## Calculated maximum atomic spin moments for crystals that contain selenium

The table lists maximum atomic spin moments for 7 crystals that contain selenium, calculated with HSE06 in VASP. Structural relaxation was done beforehand, with r2SCAN. Unlike the other columns, the mean atomic mass comes from the formula and was not calculated.

```
crystal             mean atomic mass (u)  max. spin moment of an atom (μB)
Zr2V2SeS7 (Cm)                        49                             1.278
V4GaSe8 (F-43m)                       70                             1.535
VBeAg2Se4 (I-4)                       74                             1.254
Mn2TeSe (P4/mmm)                      79                             4.482
MnCdSe2 (Cm)                          81                             4.481
MnGaSe2I (P2/m)                       82                             4.479
Mn4Hg2TeSe5 (P3m1)                    95                             4.545
```

The maximum atomic spin moment ranges from 1.254 μB for VBeAg2Se4 up to 4.545 μB for Mn4Hg2TeSe5. The mean atomic mass and the maximum atomic spin moment tend to rise together: a higher mean atomic mass usually comes with a larger maximum atomic spin moment. An exception appears with MnGaSe2I (mean atomic mass 82 u, maximum atomic spin moment 4.479 μB) and Mn2TeSe (mean atomic mass 79 u, maximum atomic spin moment 4.482 μB): the crystal with the higher mean atomic mass, MnGaSe2I, has the smaller maximum atomic spin moment. Of the crystals in the table, 3 contain vanadium. Their mean maximum atomic spin moment is 1.356 μB, and that of the others is 4.497 μB.

Calculations like these leave open whether every crystal can be made, and a few of them exist only on paper.